### Computed electron affinity and band gap of films with (11-20) faces

For 13 films with (11-20) faces we compute the electron affinity and band gap with PBE+D3(BJ) in GPAW. The table gives the values. We take the crystal structures as relaxed with PBEsol and do not relax them again.

| crystal | crystal structure | film | electron affinity (eV) | band gap (eV) |
|---|---|---|---|---|
| GaInN2(11-20) | P3m1 | 10.1 Å | 4.60 | 0.787 |
| GaAlP2(11-20) | P3m1 | 5.8 Å | 4.48 | 1.159 |
| GaAgTeSe(11-20) | P3m1 | 9.6 Å | 4.41 | 0.833 |
| In2SbAs(11-20) | R3m | 6.7 Å | 4.32 | 0.285 |
| Al2TeC(11-20) | R3m | 12.7 Å | 4.02 | 0.433 |
| Ga2AsN(11-20) | R3m | 3.6 Å | 3.92 | 0.641 |
| ZnCdSeS(11-20) | R3m | 6.0 Å | 3.84 | 1.928 |
| GaSb(11-20) | wurtzite | 8.6 Å | 3.62 | 1.001 |
| GeSn(11-20) | wurtzite | 8.6 Å, H-capped | 3.53 | 1.153 |
| Cd2SeS(11-20) | P3m1 | 4.2 Å | 3.51 | 2.462 |
| GaInAsN(11-20) | P3m1 | 3.7 Å | 3.22 | 1.985 |
| SnC(11-20) | wurtzite | 10.7 Å, H-capped | 2.39 | 2.089 |
| RbKCl2(11-20) | R-3m | 6.8 Å | 1.49 | 4.070 |

- GaInN2(11-20) gives the largest electron affinity, 4.60 eV. At the other end, RbKCl2(11-20) gives 1.49 eV.
- The table shows a tendency for the band gap to decrease as the electron affinity increases.
- GaAlP2(11-20) departs from this tendency. Its electron affinity is larger than that of Ga2AsN(11-20) (4.48 eV against 3.92 eV), but its band gap is larger (1.159 eV against 0.641 eV).